### Change in volume per atom and density of states near the Fermi level of selected gold-doped crystals

Here are change in volume per atom and density of states near the Fermi level of 6 gold-doped crystals. Every number comes from an r2SCAN calculation in the unnamed code.

| crystal | crystal structure | defect | change in volume (%) | DOS within 0.4 eV of the Fermi level (states/eV per atom) |
|---|---|---|---|---|
| CuPt | R-3m | Au-doped, cell of 32 atoms | 0.5 | 0.46 |
| BaPtSi3 | I4mm | Au-doped, cell of 25 atoms | 1.0 | 0.31 |
| FeCo | CsCl type | Au-doped, cell of 32 atoms | 1.2 | 0.34 |
| In3Ni2 | P-3m1 | Au-doped, cell of 30 atoms | 2.0 | 0.31 |
| IrRu | Cm | Au-doped, cell of 30 atoms | 0.9 | 0.94 |
| AlInIr6 | P4/mmm | Au-doped, cell of 32 atoms | 0.6 | 0.91 |

Density of states near the Fermi level and change in volume per atom run against each other here: a higher density of states near the Fermi level mostly comes with a smaller change in volume per atom. The tendency breaks for Au-doped IrRu and Au-doped CuPt. Although the density of states near the Fermi level of Au-doped IrRu (0.94 states/eV per atom) is higher than that of Au-doped CuPt (0.46 states/eV per atom), the change in volume per atom of Au-doped IrRu (0.9 %) is larger than that of Au-doped CuPt (0.5 %).